The 10 crystals that contain indium in the following table are characterised by their density and effective hole mass, each value being the result of a calculation with optB88-vdW in SIESTA 5.4.2.

<table>
<tr><th>crystal</th><th>structure</th><th>density (g/cm³)</th><th>hole mass (mₑ)</th></tr>
<tr><td>Ga2In2Se3S</td><td>P3m1</td><td>4.8</td><td>0.122</td></tr>
<tr><td>Ga2InN3</td><td>I-4m2</td><td>6.2</td><td>0.174</td></tr>
<tr><td>AlGaInP3</td><td>P3m1</td><td>3.6</td><td>0.263</td></tr>
<tr><td>Sc2InN3</td><td>P-3m1</td><td>5.7</td><td>0.422</td></tr>
<tr><td>Y6ScInN8</td><td>P2/m</td><td>5.9</td><td>0.441</td></tr>
<tr><td>Ga3InB2N6</td><td>P3m1</td><td>5.6</td><td>0.648</td></tr>
<tr><td>Al2InN3</td><td>P-3m1</td><td>5.7</td><td>0.760</td></tr>
<tr><td>NaMn2InSe4</td><td>I-42m</td><td>4.2</td><td>1.614</td></tr>
<tr><td>ScGaIn2O6</td><td>R3</td><td>6.0</td><td>2.101</td></tr>
<tr><td>Sc2GaInO6</td><td>R3</td><td>5.2</td><td>3.149</td></tr>
</table>

As far as this set of crystals is concerned, the effective hole mass gives no clear indication of the density. The 5 crystals that contain nitrogen have a mean density of 5.8 g/cm³, whereas the others average 4.8 g/cm³.